A table of point defects in crystals that contain oxygen with their change in volume per atom and distance to the site's neighbours

The table covers 11 point defects in crystals that contain oxygen. Its columns give the change in volume per atom and distance to the site's neighbours, computed with r2SCAN in the unnamed plane-wave code.

```
crystal   crystal structure                      defect  change in volume (%)  mean distance to neighbours (Å)
Ca2SnO4                Pbam  Cd-doped, cell of 28 atoms                  1.00                            2.216
MgTa2O6            P4_2/mnm   P-doped, cell of 36 atoms                  3.75                            2.389
GeO2               P4_2/mnm   F-doped, cell of 24 atoms                  3.87                            2.072
BaO               NiAs type  As-doped, cell of 48 atoms                  3.53                            3.076
VO2                  rutile                      25% Se                 23.61                            2.565
Ta2O5                  Pmmn                    12.5% Cr                 −1.98                            1.887
PbTiO3                 P4mm  Fe-doped, cell of 40 atoms                 −0.05                            2.480
TiW2MoO8                 Cm                     12.5% N                  5.08                            1.966
Hf3SiO8                Immm  Al-doped, cell of 48 atoms                  1.05                            1.956
SrTiO3               I4/mcm   F-doped, cell of 40 atoms                  0.68                            2.114
SiO2                 P3_221   H-doped, cell of 27 atoms                  5.04                            1.960
```

Of all the crystals here, As-doped BaO has the largest distance to the site's neighbours: 3.076 Å. At the other end sits Ta2O5 with 12.5% Cr, with 1.887 Å. Knowing the distance to the site's neighbours of a crystal here does not help to guess its change in volume per atom.